### Worked example: density and volume per atom of crystals that contain oxygen

The table holds calculated density and volume per atom for 10 crystals that contain oxygen. The method was PBE, and the program was VASP. Unlike the other values, the mean atomic mass follows directly from the formula.

```
crystal  structure  density (g/cm³)  volume per atom (Å³)  mean atomic mass (u)
Mg3Te2O      P-62m             2.31                  41.2                  57.4
Na3LaO3       I4mm             3.39                  17.9                  36.6
InO2        P4/mmm             3.45                  23.6                  48.9
Sb2Te4O     P6/mmm             3.52                  51.8                 110.0
Mg3ZnO4     P4/mmm             4.32                   9.7                  25.3
Sr2SeO      P4/mmm             4.41                  25.4                  67.6
TiO3      P6_3/mmc             4.79                   8.3                  24.0
BeCdO2      Pna2_1             5.85                  10.9                  38.4
Sb5O         F-43m             6.49                  26.6                 104.1
Ho2O            Cm             9.98                  19.2                 115.3
```

Sort the crystals by mean atomic mass. The volume per atom then mostly grows as well. So a higher mean atomic mass tends to mean a larger volume per atom. The trend fails for Ho2O and Mg3Te2O. Their mean atomic mass values are 115.3 u and 57.4 u. Their volume per atom values are 19.2 Å³ and 41.2 Å³. The volume per atom of Ho2O is smaller, although its mean atomic mass is higher. Of all the crystals, Sb2Te4O has the largest volume per atom. It is 51.8 Å³. At the other end stands TiO3, with 8.3 Å³.